For each of 13 crystals that contain aluminium, the effective hole mass, band gap and formation energy were calculated with WC, using GPAW, and are entered in the table.

| crystal | structure | hole mass (mₑ) | band gap (eV) | formation energy (eV/atom) |
|---|---|---|---|---|
| CaAl2S4 | spinel | 1.777 | 2.401 | -1.32 |
| TaAlO4 | Cmmm | 1.657 | 1.845 | -2.93 |
| MgAl2S4 | spinel | 0.805 | 2.426 | -1.25 |
| AlInS3 | R3c | 0.656 | 1.557 | -0.83 |
| Al2CdS4 | spinel | 0.647 | 2.500 | -1.02 |
| YAlN2 | R-3m | 0.454 | 0.634 | -1.39 |
| Al2TeC | I-42d | 0.407 | 0.630 | -0.17 |
| Al3As2P | Cc | 0.271 | 1.339 | -0.50 |
| Al3As2P | P3m1 | 0.267 | 1.258 | -0.50 |
| Al3As2P | Cm | 0.266 | 1.295 | -0.50 |
| AlAs | zinc blende | 0.230 | 1.336 | -0.46 |
| Al3SbAs2 | P3m1 | 0.227 | 0.687 | -0.32 |
| Al3Sb2As | I-4m2 | 0.183 | 0.901 | -0.22 |

In crystals whose effective hole mass is larger, the formation energy is mostly lower. Compare Al2TeC with Al3As2P (Cm): Al2TeC has the larger effective hole mass (0.407 mₑ against 0.266 mₑ) but the higher formation energy (-0.17 eV/atom against -0.50 eV/atom). Split by whether they contain arsenic: 6 crystals do, with a mean effective hole mass of 0.241 mₑ, and the rest average 0.915 mₑ. Band gaps from WC are usually smaller than measured ones.